Logged here are 9 crystals that contain molybdenum with their band gaps, computed at the LDA level using Quantum ESPRESSO. Before these calculations, all structures were relaxed with rVV10. The mean atomic mass given in the table is simply taken from the formula of each crystal.

```
crystal,structure,mean atomic mass (u),band gap (eV)
Mo2TeSeS2,P3m1,77.10,0.00
MoTe2,P6_3/mmc,117.05,0.65
MoSe2,P6_3/mmc,84.63,0.79
VMoS4,C2/m,45.86,0.00
MoS2,P6_3/mmc,53.36,0.82
MoTe2,R3m,117.05,0.68
TiVMo2S8,P-1,45.60,0.00
WMo3Te8,P-6m2,124.37,0.69
WMo3S8,P-6m2,60.68,0.82
```

With just one element replaced by the next in its group, the band gap goes down step by step: MoS2 0.82 eV, MoSe2 0.79 eV, MoTe2 (P6_3/mmc) 0.65 eV. No obvious pattern links the band gap of these crystals to their mean atomic mass. The 5 crystals that contain sulfur have a mean band gap of 0.33 eV, against 0.70 eV for the others.